## Progress table: mean nearest-neighbour distance, lattice parameter c and formation energy of crystals of space group Pmmm that contain carbon

I have now computed mean nearest-neighbour distance, lattice parameter c and formation energy for 8 crystals of space group Pmmm that contain carbon with SevenNet-0, running SevenNet, and the results are collected in the following table. Unlike the other columns, the mean atomic mass needs no calculation beyond the formula.

```
crystal      mean nearest-neighbour distance (Å)  c (Å)  mean atomic mass (u)  formation energy (eV/atom)
YTiC4                                       1.84   6.25                    31                       −0.02
Nb4CN3                                      2.20   6.39                    53                       −0.85
Nb4As3C                                     2.41   7.82                    76                       −0.48
Nb4P3C                                      2.38   7.25                    60                       −0.77
Fe3Co3Pb2C2                                 2.12   7.89                    78                        0.25
YHfC4                                       1.91   6.35                    53                        0.14
Y2HfTiC8                                    1.87   6.33                    42                        0.07
Nb4CO3                                      2.19   7.02                    54                       −1.17
```

I find the largest lattice parameter c for Fe3Co3Pb2C2, at 7.89 Å, and the smallest lattice parameter c for YTiC4, at 6.25 Å. Broadly, a crystal with a higher mean atomic mass also has a larger lattice parameter c in these results. For the 3 entries that contain yttrium, I get a mean lattice parameter c of 6.31 Å. The other crystals give a mean of 7.27 Å.